**Computed volume per atom, formation energy and density of crystals that contain germanium**

Using rMS-RPBEl in VASP, we calculated the volume per atom, formation energy and density of 10 crystals that contain germanium, which the table below summarizes. The column of mean atomic mass is determined by the formula, not by the calculations.

| crystal | mean atomic mass (u) | volume per atom (Å³) | formation energy (eV/atom) | density (g/cm³) |
|---|---|---|---|---|
| Mg2HfGeSe6 (R3) | 77 | 24.037 | -0.809 | 5.34 |
| Pt4Si5Ge3 (P-43m) | 95 | 16.722 | -0.401 | 9.42 |
| MgGeSe3 (R-3) | 67 | 23.075 | -0.450 | 4.80 |
| Mg2GeSnSe6 (R3) | 71 | 24.183 | -0.521 | 4.90 |
| Mg2TiGeSe6 (R3) | 64 | 23.137 | -0.752 | 4.61 |
| Pt2SiGe3 (Pn-3m) | 106 | 17.570 | -0.388 | 10.02 |
| SrCuAuGe2 (I-4m2) | 99 | 20.163 | -0.463 | 8.13 |
| Mg2SiGeSe6 (R3) | 62 | 22.351 | -0.504 | 4.63 |
| HfGeO4 (Cmmm) | 53 | 11.152 | -2.356 | 7.82 |
| Pt4Si3Ge5 (P-43m) | 102 | 17.353 | -0.387 | 9.79 |

A higher mean atomic mass is, in most cases, accompanied by a higher density. Compared with HfGeO4, MgGeSe3 has a higher mean atomic mass (67 u against 53 u) but a lower density (4.80 g/cm³ against 7.82 g/cm³), contrary to the trend. MgGeSe3 is less dense than HfGeO4 although its atoms are heavier, because they take up more room (23.075 Å³ per atom against 11.152 Å³). Pt2SiGe3 has the highest density in the table, and Mg2TiGeSe6 has the lowest density.